The Young's modulus and bulk modulus of crystals of space group P4/mmm

Using HSE06 calculations run in the unnamed plane-wave code, the Young's modulus and bulk modulus were determined for 12 crystals of space group P4/mmm. The results are shown below.

| crystal | Young's modulus (GPa) | bulk modulus (GPa) |
|---|---|---|
| Ti2AlMo | 158 | 148.4 |
| CaYFe2O5 | 163 | 149.1 |
| Ta2AlRu3 | 288 | 259.8 |
| NiAu2Sn | 52 | 137.2 |
| NbRuMo2 | 266 | 271.1 |
| CdGeSe2 | 94 | 66.4 |
| In2Co | 128 | 102.8 |
| La2CdCu | 52 | 46.4 |
| NbAl5Rh4 | 278 | 200.5 |
| AlCu2Mo | 221 | 172.3 |
| SrYFe2O5 | 188 | 148.5 |
| TaNb2Mo3 | 182 | 240.6 |

Among all entries, the highest bulk modulus is found for NbRuMo2 and the lowest bulk modulus for La2CdCu, with values of 271.1 GPa and 46.4 GPa respectively. In these crystals, a higher bulk modulus generally goes along with a higher Young's modulus.

A counterexample is provided by TaNb2Mo3, whose bulk modulus of 240.6 GPa is higher than the 172.3 GPa of AlCu2Mo, while its Young's modulus of 182 GPa is lower than that of AlCu2Mo, which is 221 GPa. Taking the 3 crystals that contain niobium as one group, their mean bulk modulus comes to 237.4 GPa, against 136.8 GPa for all other crystals in the table.